# Grüneisen parameter and c-axis Drude plasma energy for a set of crystals of space group I4/mcm

Table contents: Grüneisen parameter and c-axis Drude plasma energy of 7 crystals of space group I4/mcm, from PBEsol calculations performed with VASP.

| crystal | Grüneisen parameter at 300 K | c-axis Drude plasma energy (eV) |
|---|---|---|
| Ta2Co | 1.86 | 3.677 |
| Ta2Si | 1.62 | 3.854 |
| Hf2Si | 1.47 | 4.873 |
| Hf2Ge | 1.54 | 5.190 |
| Ta2Be | 1.54 | 5.196 |
| Ni2B | 1.96 | 5.614 |
| Al2Cu | 1.82 | 9.109 |

Al2Cu has the highest c-axis Drude plasma energy in the table (9.109 eV), and Ta2Co has the lowest c-axis Drude plasma energy (3.677 eV). The data give no consistent trend linking c-axis Drude plasma energy to Grüneisen parameter. The 3 crystals that contain tantalum have a mean c-axis Drude plasma energy of 4.242 eV, against 6.197 eV for the remainder.